For 9 crystals that contain lead, PET-MAD-S 1.6 calculations in UPET yield the volume per atom and density shown in the table. The mean atomic mass column reflects the formula of each crystal, not a computed value.

| crystal | structure | mean atomic mass (u) | volume per atom (Å³) | density (g/cm³) |
|---|---|---|---|---|
| Si7PbC8 | P3m1 | 31 | 11.3 | 4.596 |
| PbBr2 | P4_2/mnm | 122 | 38.6 | 5.258 |
| Ge2SnPb | Pm | 118 | 30.5 | 6.422 |
| SiSnPbC | Cm | 92 | 21.2 | 7.152 |
| ZrTiPb2O6 | I4mm | 65 | 13.6 | 7.951 |
| Pb2TeSe | C2/m | 155 | 32.3 | 7.976 |
| CaHf2PbO6 | P4/mmm | 70 | 13.8 | 8.417 |
| CaZrAg2Pb2 | P-62m | 127 | 23.7 | 8.900 |
| AgPb3 | Cu3Au type | 182 | 28.0 | 10.823 |

PbBr2 has the largest volume per atom in the table, at 38.6 Å³, and Si7PbC8 the smallest, at 11.3 Å³. A larger volume per atom usually goes with a higher mean atomic mass in this set. Compare PbBr2 and AgPb3. The volume per atom of PbBr2 is larger, 38.6 Å³ against 28.0 Å³, yet its mean atomic mass of 122 u is lower than the 182 u of AgPb3.